### Minimum optical phonon frequency, Debye temperature and bulk modulus across crystals of space group P3m1

Calculations with MACE-MPA-0 in MACE 0.3.16 supplied the minimum optical phonon frequency, Debye temperature and bulk modulus for the 11 crystals of space group P3m1 listed here.

```
crystal	min. optical phonon at Γ (cm⁻¹)	elastic Debye temperature (K)	bulk modulus (GPa)
TiMoC	150	489.7	269.10
ZrHf2Nb3N6	59	475.4	284.24
Mn3Co5	54	454.0	176.44
Al3NiCuRu	115	426.7	164.09
Zn3HgO4	22	247.5	107.79
Co3Ag2Ru	40	338.3	154.78
ZrHfCN	152	526.8	241.07
Ga2BiAs	39	180.2	42.36
ZrNbN	127	392.7	174.75
AlNiRu	117	466.9	200.66
AlNiCu2	92	390.6	135.30
```

Broadly speaking, Debye temperature and bulk modulus increase together in this table. The trend fails for ZrHfCN against ZrHf2Nb3N6: ZrHfCN leads in Debye temperature (526.8 K against 475.4 K), but its bulk modulus is lower (241.07 GPa against 284.24 GPa). Among these crystals, ZrHfCN has the highest Debye temperature, at 526.8 K, and Ga2BiAs the lowest, at 180.2 K.